**Minimum direct gap and formation energy for a set of crystals of space group I4/mmm**

The values of minimum direct gap and formation energy below were calculated, not measured. They cover 13 crystals of space group I4/mmm and were obtained with PBEsol in GPAW 26.7.0. The mean atomic mass column is derived from the formula alone.

```
crystal        minimum direct gap (eV)  formation energy (eV/atom)  mean atomic mass (u)
Ba3SeO2                          1.690                      -2.146                  87.2
Rb2CaH4                          3.121                      -0.353                  30.7
Rb2CdCl4                         3.655                      -1.661                  60.7
CaC2                             2.163                       0.072                  21.4
Lu2ZnO4                          2.807                      -2.595                  68.5
K6SeS2                           2.284                      -1.086                  42.0
Li2PdH4                          2.002                      -0.341                  17.8
Ca2ZnN2                          1.028                      -0.772                  34.7
Ca2ZnCl2O2                       3.066                      -2.291                  35.5
Ca2ZnH6                          1.980                      -0.392                  16.8
Mg3H2Cl4                         3.747                      -1.213                  24.1
Mg4CI4                           0.543                      -0.422                  68.5
Cs2SnPbBr2Cl4                    0.787                      -1.481                  89.3
```

Of all entries, CaC2 has the highest formation energy (0.072 eV/atom). Lu2ZnO4 has the lowest (-2.595 eV/atom). As a tendency, a higher formation energy goes with a lower mean atomic mass. Mg4CI4 and Ca2ZnCl2O2 go against the tendency. The formation energy is higher for Mg4CI4, at -0.422 eV/atom against -2.291 eV/atom. Its mean atomic mass is still higher, at 68.5 u against 35.5 u. A further exception is Cs2SnPbBr2Cl4 compared with Lu2ZnO4. The formation energy of Cs2SnPbBr2Cl4 is higher: -1.481 eV/atom versus -2.595 eV/atom. Its mean atomic mass is still higher: 89.3 u versus 68.5 u. For the 3 crystals that contain oxygen, the mean formation energy is -2.344 eV/atom. For the rest it is -0.765 eV/atom.